# Computed elastic constant C33, static permittivity and elastic constant C13 across crystals that contain strontium

This section collects elastic constant C33, static permittivity and elastic constant C13 for 9 crystals that contain strontium. The values are results of PBEsol calculations carried out with VASP 6.6.1.

\begin{tabular}{lrrrr}
\hline
crystal & structure & C33 (GPa) & static relative permittivity & C13 (GPa) \\
\hline
Sr2HfTiO6 & I4/m & 360.37 & 57.24 & 110 \\
Sr2BN2Cl & R-3m & 75.42 & 7.89 & 33 \\
Sr2BIN2 & R-3m & 72.74 & 8.04 & 28 \\
SrC2 & I4/mmm & 193.95 & 9.76 & 15 \\
Sr3HfTi2O9 & P-3m1 & 306.36 & 282.30 & 114 \\
Sr3SeS2 & P-3m1 & 82.83 & 11.53 & 34 \\
SrMg2As2 & P-3m1 & 89.37 & 15.00 & 26 \\
SrCa2Se3 & P-3m1 & 83.39 & 11.87 & 33 \\
SrIF & P4/nmm & 13.92 & 7.84 & 14 \\
\hline
\end{tabular}

At the upper end of the static permittivity column stands Sr3HfTi2O9 with 282.30. At the lower end stands SrIF with 7.84. There is a general tendency for the elastic constant C33 to be higher in crystals whose static permittivity is higher. An exception is found in SrCa2Se3 and SrC2. The static permittivity is 11.87 for SrCa2Se3 and 9.76 for SrC2, so SrCa2Se3 has the higher static permittivity, while its elastic constant C33, 83.39 GPa, is lower than that of SrC2, 193.95 GPa.